Table of minimum direct gap and volume per atom for crystals that contain tin

Here the calculated minimum direct gap and volume per atom are shown for 10 crystals that contain tin. The values come from PBE calculations carried out in the unnamed code.

```
crystal       structure  minimum direct gap (eV)  volume per atom (Å³)
MgSi2SnO7            C2                      3.3                 11.62
Ca2TiSnO6          Pmm2                      3.3                 13.08
Sr2ZrSnO6          P4mm                      2.8                 14.20
Ba2ZrSnO6        P4/mmm                      2.4                 14.83
GeSnO2             Imma                      2.1                 17.20
KSn2BiO6           C2/m                      2.0                 18.61
TlAuSnF6           P3m1                      1.8                 17.48
TiPtSn     half-Heusler                      1.4                 20.16
BaCaSn2O6        P4/mmm                      1.0                 13.97
MoSn2            P6_222                      0.3                 19.91
```

The minimum direct gap mostly runs against the volume per atom, so that a larger volume per atom tends to come with a smaller minimum direct gap. This does not hold for GeSnO2 and BaCaSn2O6. Although GeSnO2 has the larger volume per atom of the two (17.20 Å³ against 13.97 Å³), its minimum direct gap is larger, at 2.1 eV against 1.0 eV. A similar volume per atom does not mean a similar minimum direct gap here. The volume per atom is 14.20 Å³ for Sr2ZrSnO6 and 13.97 Å³ for BaCaSn2O6, while the minimum direct gap is 2.8 eV and 1.0 eV.